**Results for films with (010) faces that contain oxygen: surface energy and minimum direct gap**

For 18 films with (010) faces that contain oxygen, the surface energy and minimum direct gap were calculated with PBEsol, using CP2K. The results are given in the table below.

```
crystal       crystal structure    film  surface energy (J/m²)  minimum direct gap (eV)
AlHO2(010)                 Pnma   4.3 Å                  1.802                    3.882
HfSiO4(010)                Cmmm   9.8 Å                  1.667                    1.113
ZrHfO4(010)                  Pc   5.2 Å                  1.396                    3.865
SnSiO4(010)                Cmmm   9.7 Å                  1.315                    1.263
Hf3TiO8(010)               Immm  10.0 Å                  1.206                    2.304
HfSnO4(010)              P2_1/m   3.5 Å                  1.181                    2.447
GeSnO4(010)                Cmmm  10.0 Å                  1.166                    0.607
NbGaO4(010)                P2/c  16.7 Å                  1.140                    2.777
Sr2PdO3(010)               Immm   4.0 Å                  1.052                    0.580
Zn2CdO3(010)               Imm2  15.0 Å                  0.993                    0.537
ZnCdO2(010)              Pmc2_1  18.0 Å                  0.848                    0.266
Ta2O5(010)                 Cmmm  19.7 Å                  0.769                    2.106
LaTaO4(010)              Cmc2_1   7.3 Å                  0.734                    3.564
HfWN2O2(010)                 Pc   5.0 Å                  0.547                    2.410
CdPbO2(010)              P2_1/m   4.0 Å                  0.510                    2.467
V2CdO6(010)                C2/m   3.6 Å                  0.458                    2.529
TiO2(010)                  Pnma   3.7 Å                  0.406                    3.637
KAgO2(010)               P2_1/c   3.7 Å                  0.156                    1.577
```

There is no clear connection between the minimum direct gap and the surface energy of these crystals.